This brief covers 17 crystals that contain nitrogen. For each, it gives Debye temperature and elastic constant C13. The values come from MACE-MPA-0+D3(BJ) calculations run in MACE.

```
crystal,structure,elastic Debye temperature (K),C13 (GPa)
Ga6As5N,P3m1,278.9,47.06
MgGeN2,R-3m,757.9,52.78
AlGaPN,P3m1,437.6,57.72
GaN,wurtzite,595.2,62.51
SiGe5N8,R-3m,812.2,76.17
Ga5BN6,R3,629.3,77.96
AlSiCN,P3m1,969.7,78.38
Zr3Si3N8,P-6,279.1,78.55
ScGa5N6,R3,565.5,84.78
Zr3Si3N8,R3,561.6,86.42
InAlN2,P3m1,528.7,88.86
Al2PN,P3m1,546.8,91.98
YSc2InN4,R3m,653.5,92.97
Y2Sc4InN7,I4mm,713.7,99.09
Al3BP2N2,P-4m2,698.2,107.39
YAlN2,P-4m2,343.4,129.73
Cd2SiGeN4,I-4,457.1,135.60
```

The Debye temperature spans from 278.9 K for Ga6As5N to 969.7 K for AlSiCN. Knowing the Debye temperature of a crystal here says little about its elastic constant C13.

Not all of these crystals are known to be makeable. The calculations do not settle this. Some exist only on paper.